Maximum atomic spin moment and maximum gap near the Fermi level: results for point defects in crystals that contain oxygen

For 11 point defects in crystals that contain oxygen, maximum atomic spin moment and maximum gap near the Fermi level were calculated with PBEsol+U using VASP. The results are listed below. All structures had been relaxed with r2SCAN before these calculations.

| crystal | crystal structure | defect | max. spin moment of an atom (μB) | max. gap near the Fermi level (eV) |
|---|---|---|---|---|
| TiO2 | I4_1/amd | Rh-doped, cell of 30 atoms | 0.59 | 1.6 |
| MgNiO3 | R-3 | H interstitial, cell of 41 atoms | 1.05 | 1.2 |
| HfVO4 | Pmn2_1 | Bi-doped, cell of 24 atoms | 1.05 | 1.1 |
| ScVO4 | I4_1/a | Pb-doped, cell of 24 atoms | 0.16 | 2.4 |
| YGaO3 | P6_3cm | Zn-doped, cell of 30 atoms | 0.14 | 3.0 |
| HfTi2VO8 | Pm | O vacancy (site 8 of 8), cell of 23 atoms | 1.00 | 1.3 |
| BiVO4 | I4_1/a | Hf-doped, cell of 24 atoms | 0.95 | 0.9 |
| CaWO4 | I4_1/a | V-doped, cell of 24 atoms | 0.17 | 3.7 |
| HfW2O8 | P-3m1 | Ta-doped, cell of 33 atoms | 0.47 | 3.6 |
| GeNi2O4 | spinel | Pb-doped, cell of 28 atoms | 1.79 | 0.9 |
| Li4Nb3Mn3Te2O16 | Cm | Li vacancy (site 2 of 4), cell of 27 atoms | 4.60 | 1.0 |

In most pairs of crystals, the one with the larger maximum gap near the Fermi level has the smaller maximum atomic spin moment. Compare the H interstitial in MgNiO3 and Hf-doped BiVO4: the H interstitial in MgNiO3 has the larger maximum gap near the Fermi level (1.2 eV, 0.9 eV), yet its maximum atomic spin moment of 1.05 μB is larger than that of Hf-doped BiVO4, 0.95 μB.